For each of 11 crystals that contain cobalt, the following table gives the degree of spin polarisation near the Fermi level, density and density of states near the Fermi level as calculated with PBEsol in the unnamed code.

<table>
<tr><th>crystal</th><th>structure</th><th>degree of spin polarisation (%)</th><th>density (g/cm³)</th><th>DOS within 0.2 eV of the Fermi level (states/eV per atom)</th></tr>
<tr><td>Ba2CoCu2Se2O2</td><td>I4/mmm</td><td>57.49</td><td>6.9</td><td>0.44</td></tr>
<tr><td>MnCoSeC</td><td>Pmn2_1</td><td>26.54</td><td>7.1</td><td>0.47</td></tr>
<tr><td>FeCoB2</td><td>Pmn2_1</td><td>68.16</td><td>7.4</td><td>0.63</td></tr>
<tr><td>MgCoPb2O4</td><td>P4/mmm</td><td>28.18</td><td>8.2</td><td>0.43</td></tr>
<tr><td>CoNiB</td><td>Ima2</td><td>27.56</td><td>8.5</td><td>1.05</td></tr>
<tr><td>CoNiGe2</td><td>P4/mmm</td><td>34.82</td><td>8.9</td><td>0.71</td></tr>
<tr><td>In2CoCu</td><td>P-6m2</td><td>25.02</td><td>9.0</td><td>0.68</td></tr>
<tr><td>FeCo2Pd</td><td>Pmmm</td><td>65.65</td><td>9.8</td><td>0.96</td></tr>
<tr><td>CoSn</td><td>CsCl type</td><td>59.08</td><td>9.9</td><td>0.95</td></tr>
<tr><td>Co4Ru</td><td>C2/m</td><td>22.76</td><td>10.2</td><td>1.49</td></tr>
<tr><td>Al2Co3Au3</td><td>Fmmm</td><td>73.45</td><td>12.6</td><td>0.88</td></tr>
</table>

The lowest density of states near the Fermi level is found for MgCoPb2O4 (0.43 states/eV per atom), the highest density of states near the Fermi level for Co4Ru (1.49 states/eV per atom). Moving to entries with a higher density of states near the Fermi level, one usually finds that the density is higher as well. One deviation concerns CoNiB and Al2Co3Au3, where the density of states near the Fermi level is higher for CoNiB (1.05 states/eV per atom, compared with 0.88 states/eV per atom for Al2Co3Au3) but the density of CoNiB (8.5 g/cm³) is lower than that of Al2Co3Au3 (12.6 g/cm³).

These calculations do not establish that all of the crystals can be made, and some of them exist only on paper.